Mean nearest-neighbour distance and density for crystals that contain bismuth

MACE calculations with MACE-MPA-0 give the mean nearest-neighbour distance and density listed here for 8 crystals that contain bismuth. The mean atomic mass follows directly from the composition and was not calculated.

<table>
<tr><th>crystal</th><th>mean nearest-neighbour distance (Å)</th><th>density (g/cm³)</th><th>mean atomic mass (u)</th></tr>
<tr><td>SnPbBiP (R3m)</td><td>2.843</td><td>6.8</td><td>141.5</td></tr>
<tr><td>NaSnBi2 (P4/mmm)</td><td>3.457</td><td>7.9</td><td>139.9</td></tr>
<tr><td>Zn3Bi2 (Pn-3m)</td><td>2.843</td><td>7.2</td><td>122.8</td></tr>
<tr><td>BiSbSe4 (Cmmm)</td><td>2.774</td><td>5.8</td><td>107.8</td></tr>
<tr><td>InBi3Se2O4 (Amm2)</td><td>2.468</td><td>8.6</td><td>96.4</td></tr>
<tr><td>K2TaBiO6 (Fm-3m)</td><td>2.205</td><td>6.5</td><td>56.4</td></tr>
<tr><td>LaScAlBiO6 (P4_2/m)</td><td>2.047</td><td>7.0</td><td>51.6</td></tr>
<tr><td>TaV2BiO10 (Pm)</td><td>1.843</td><td>5.4</td><td>46.6</td></tr>
</table>

The mean nearest-neighbour distance is largest for NaSnBi2, at 3.457 Å, and smallest for TaV2BiO10, at 1.843 Å. Crystals with a larger mean nearest-neighbour distance mostly have a higher mean atomic mass as well. The trend fails for NaSnBi2 against SnPbBiP. Mean nearest-neighbour distance: 3.457 Å and 2.843 Å. Mean atomic mass: 139.9 u and 141.5 u. So NaSnBi2 has the larger mean nearest-neighbour distance, yet its mean atomic mass is lower.

Some of these crystals exist only on paper. Calculations like these do not tell whether all of them can be made.